Calculated elastic constant C44 and shear modulus for crystals that contain calcium

We ran LDA calculations in VASP for 17 crystals that contain calcium, and the table shows the resulting elastic constant C44 and shear modulus.

| crystal | C44 (GPa) | shear modulus (GPa) |
|---|---|---|
| SrCaTi2O6 (Fm-3m) | 110 | 121.27 |
| CaTiO3 (cubic perovskite) | 100 | 117.17 |
| Ca2TaAlO6 (P4/mmm) | 84 | 112.43 |
| Ca2TiSnO6 (P4/mmm) | 82 | 99.90 |
| BaCaSn2O6 (P4/mmm) | 73 | 91.49 |
| Ca2MgO3 (P-3m1) | 97 | 89.74 |
| CaO (rock salt) | 81 | 88.51 |
| Ca2ZrPbO6 (P4/mmm) | 49 | 70.74 |
| CaZrO3 (P3m1) | 88 | 48.30 |
| Ca2Pt3O8 (R-3m) | 30 | 44.93 |
| CaSe (rock salt) | 28 | 37.59 |
| CaAgAs (P6_3/mmc) | 32 | 36.21 |
| CaHg (CsCl type) | 35 | 25.66 |
| CaTl (CsCl type) | 37 | 24.02 |
| Ca2AsI (R-3m) | 23 | 23.76 |
| BaCa2Sb2 (P-3m1) | 26 | 18.41 |
| BaCa2Bi2 (P-3m1) | 25 | 17.10 |

On the whole, shear modulus and elastic constant C44 rise together here: a higher shear modulus usually comes with a higher elastic constant C44. The trend does not hold for BaCaSn2O6 and CaZrO3. BaCaSn2O6 has a higher shear modulus than CaZrO3 (91.49 GPa and 48.30 GPa). Its elastic constant C44 of 73 GPa is still lower than the 88 GPa of CaZrO3. Averaged over the 10 crystals that contain oxygen, the shear modulus is 88.45 GPa. For the remaining crystals it is 26.11 GPa.